A table of point defects in crystals that contain carbon with their gap between filled and empty levels and maximum atomic spin moment

In the table, 13 point defects in crystals that contain carbon appear with their gap between filled and empty levels and maximum atomic spin moment. Each value was calculated with PBEsol in the unnamed code.

| crystal | crystal structure | defect | gap between filled and empty levels (eV) | max. spin moment of an atom (μB) |
|---|---|---|---|---|
| LaCO | C2/m | Gd-doped, cell of 24 atoms | 2.746 | 6.9 |
| CaCO3 | R-3c | N-doped, cell of 40 atoms | 1.329 | 0.3 |
| Y2C3N6 | C2/m | Al-doped, cell of 33 atoms | 0.403 | 0.4 |
| ZnCN2 | I-42d | Ga-doped, cell of 48 atoms | 0.393 | 0.2 |
| CuCSN | R3m | 6.25% Cd | 0.212 | 0.2 |
| MnCN2 | R-3m | P-doped, cell of 32 atoms | 0.134 | 4.1 |
| CsAgC2 | P4_2/mmc | As-doped, cell of 32 atoms | 0.080 | 0.2 |
| Na2CO3 | C2/m | 12.5% B | 0.041 | 0.2 |
| SiC | R3m | 3.12% Li | 0.000 | 0.1 |
| CO2 | P3_121 | Al-doped, cell of 54 atoms | 0.000 | 0.1 |
| CsCuC2 | P4_2/mmc | P-doped, cell of 32 atoms | 0.000 | 0.2 |
| B4C | R-3m | N-doped, cell of 60 atoms | 0.000 | 0.3 |
| CaZnC2O6 | R-3 | Al-doped, cell of 40 atoms | 0.000 | 0.1 |

As a rule, though not without exceptions, the crystals with the larger maximum atomic spin moment were also those with the larger gap between filled and empty levels. One exception was N-doped B4C. Its maximum atomic spin moment of 0.3 μB was larger than the 0.2 μB of Ga-doped ZnCN2, but its gap between filled and empty levels of 0.000 eV was smaller than the 0.393 eV of Ga-doped ZnCN2.